Crystals that contain aluminium compared by bulk modulus, volume per atom and transverse speed of sound

This table covers 18 crystals that contain aluminium. Its columns hold the bulk modulus, volume per atom and transverse speed of sound, which we obtain from MACE-MPA-0 calculations in MACE.

```
crystal      structure  bulk modulus (GPa)  volume per atom (Å³)  transverse speed of sound (km/s)
ScAlO3             R3m               192.5                10.610                              5.07
ScAl2GaO6        P-3m1               193.2                10.258                              4.76
Al3InO6            R32               207.9                 9.754                              4.66
Al3P2N            Imm2               114.8                16.741                              4.58
Sc2AlSi2          Immm                98.8                17.536                              4.54
Al2PN              R3m               113.4                15.157                              4.43
TiAl6W            C2/m               147.8                14.893                              4.16
Al3Co2           P-3m1               135.9                13.694                              4.01
BaHfAl2O6       P4/mmm               179.8                10.844                              3.55
La4AlGa3O12        R-3               176.2                11.890                              3.52
Al4CoNi3Si4     P2_1/m               133.6                14.096                              3.34
Al4GaAs3P2       I-4m2                85.8                22.318                              3.33
Y2AlGa2N5         R-3m               175.4                11.370                              3.26
AlCuO2            P3m1                92.5                11.686                              2.86
Al3In2As4P        Imm2                68.9                24.947                              2.64
Al3InSb2As2       Amm2                53.8                27.855                              2.39
Th2Al5Pt          Amm2                95.2                20.905                              2.12
AlGaBi2         Pmc2_1                44.4                33.043                              1.62
```

Of all entries, Al3InO6 shows the highest bulk modulus (207.9 GPa), while AlGaBi2 shows the lowest bulk modulus (44.4 GPa). On the whole, the crystals with the larger volume per atom have the lower bulk modulus. Compare Al3P2N and AlCuO2. The volume per atom of Al3P2N is larger, 16.741 Å³ against 11.686 Å³, but its bulk modulus is higher: 114.8 GPa against 92.5 GPa. La4AlGa3O12 and AlCuO2 have nearly the same volume per atom, 11.890 Å³ and 11.686 Å³, yet their bulk modulus differs clearly: 176.2 GPa against 92.5 GPa.